**A table of effective hole mass and band gap for crystals of space group Pmm2**

Let me start with what is in the table: 10 crystals of space group Pmm2 and their effective hole mass and band gap, each value from a VASP calculation with r2SCAN+rVV10.

| crystal | hole mass (mₑ) | band gap (eV) |
|---|---|---|
| ZrTiI2N2 | 0.3 | 0.77 |
| HfTi2GeS8 | 0.4 | 0.42 |
| WMo3O8 | 0.5 | 0.61 |
| WMo3S8 | 0.7 | 1.00 |
| MgGe4SnO6 | 0.8 | 0.54 |
| Cr2SCl2O | 0.9 | 0.95 |
| ScBN2 | 1.2 | 0.61 |
| AlBN2 | 1.7 | 3.20 |
| HfTa2GeO8 | 1.8 | 1.04 |
| HfSi2GeO8 | 2.8 | 3.85 |

- If we look down the band gap column, HfSi2GeO8 has the largest band gap, 3.85 eV, while HfTi2GeS8 has the smallest band gap, 0.42 eV.
- There's a trend here: go to a larger band gap and the effective hole mass tends to be larger too.
- One exception is ZrTiI2N2 against MgGe4SnO6: ZrTiI2N2 has the larger band gap (0.77 eV against 0.54 eV), yet its effective hole mass is smaller, 0.3 mₑ against 0.8 mₑ.